**Films with (100) faces and their calculated ionisation energy, mean nearest-neighbour distance and minimum direct gap**

For 15 films with (100) faces, the ionisation energy, mean nearest-neighbour distance and minimum direct gap given in the table were obtained from PBEsol calculations performed with GPAW.

```
crystal          crystal structure                    film  ionisation energy (eV)  mean nearest-neighbour distance (Å)  minimum direct gap (eV)
Al6SbAs2P3(100)                 C2                  18.0 Å                    5.28                               2.4057                    0.718
Sr2TiSnO6(100)                I4/m                   8.4 Å                    6.25                               2.0376                    2.535
Sr2HfTiO6(100)                I4/m                   8.4 Å                    6.15                               2.0424                    3.003
SnPb2TeSe2(100)               Imm2                   4.4 Å                    4.56                               2.8103                    1.006
GePbSeS(100)                Pmn2_1                   8.0 Å                    4.65                               2.5810                    0.840
In2Te5(100)                   I4/m                   8.0 Å                    5.37                               2.7640                    1.220
BaClF(100)                  P4/nmm                   6.5 Å                    5.84                               2.7180                    4.700
Al2O3(100)                    C2/m                  22.9 Å                    6.83                               1.7980                    4.595
GaInSeS(100)                Pmn2_1                   5.8 Å                    5.42                               2.3847                    0.616
MgGeO3(100)                   Pnma                   5.1 Å                    6.20                               1.8666                    2.271
In4SbPN2(100)                    –  8 Å, Sb at the surface                    5.07                               2.2360                    0.990
SiGeO4(100)                   P2_1                   4.3 Å                    8.38                               1.6638                    4.142
HfTiO4(100)                  I-4m2                   3.9 Å                    7.23                               1.8963                    3.990
Al3As2P(100)                 I-4m2                   9.9 Å                    5.43                               2.3987                    1.079
K3AuGe4(100)                  Pmmn                  13.1 Å                    3.06                               2.7867                    0.587
```

Among the crystals in the table, SnPb2TeSe2(100) has the largest mean nearest-neighbour distance (2.8103 Å), whereas SiGeO4(100) has the smallest (1.6638 Å). A lower ionisation energy is mostly found in crystals whose mean nearest-neighbour distance is larger. For BaClF(100) and In4SbPN2(100) the tendency does not hold. With 2.7180 Å, the mean nearest-neighbour distance of BaClF(100) is larger than the 2.2360 Å of In4SbPN2(100), yet its ionisation energy, 5.84 eV, is higher than 5.07 eV.